The 18 crystals that contain sulfur in the table were treated with r2SCAN+rVV10 in VASP 6.6.1, and their density, band gap and mean nearest-neighbour distance are given as calculated. The mean atomic mass requires no calculation, since the formula alone fixes it. Whether every crystal listed here can actually be made is not settled by such calculations, and some are known only on paper.

```
crystal      structure  density (g/cm³)  band gap (eV)  mean atomic mass (u)  mean nearest-neighbour distance (Å)
FeS2              Pnnm            4.967          1.300                  40.0                               2.2092
PdReS4            Imma            6.043          0.000                  70.1                               2.3840
ReWMoS6             Cm            6.753          0.000                  73.2                               2.3927
PdS2         CdI2 type            5.377          0.000                  56.8                               2.3947
Li4SeS3           P3m1            2.495          1.021                  25.4                               2.4049
GeS               P3m1            3.688          0.670                  52.3                               2.4127
GeSnS2          P2_1/c            4.644          1.260                  63.9                               2.4773
TaReTeS3          P3m1            8.227          0.000                  98.5                               2.4818
TiSn2S6          P-31m            3.984          0.347                  53.1                               2.4907
MgCdSeS           Pmm2            4.049          2.139                  61.9                               2.5035
W4Se7S            P3m1            8.946          0.901                 110.0                               2.5143
GeSnS2          Pmn2_1            4.688          1.089                  63.9                               2.5271
Hg2SeS              Cm            7.739          0.000                 128.1                               2.5852
Cd3Bi2S2Cl8       C2/m            4.711          2.994                  73.5                               2.6040
Hf2TeSeS2         P3m1            6.876          0.000                 104.6                               2.6162
Sn8Se7S             P1            5.916          0.756                  95.9                               2.7091
CdHg3S4          Pm-3m            8.455          0.000                 105.3                               2.7449
PbS           P6_3/mmc            6.213          1.656                 119.6                               2.8709
```

W4Se7S has the highest density in the table, at 8.946 g/cm³, and Li4SeS3 the lowest, at 2.495 g/cm³. Crystals with a higher density tend to have a higher mean atomic mass as well. One departure from this trend concerns FeS2 and MgCdSeS. Although the density of FeS2 is higher (4.967 g/cm³ versus 4.049 g/cm³), its mean atomic mass is lower (40.0 u versus 61.9 u). MgCdSeS is less dense than FeS2 despite its heavier atoms, because those atoms take up more room, with a volume per atom of 25.40 Å³ against 13.37 Å³. Since density is mean atomic mass divided by volume per atom, this accounts for the difference. Of the crystals listed, 3 contain germanium. Their density averages 4.340 g/cm³, that of the others 6.050 g/cm³.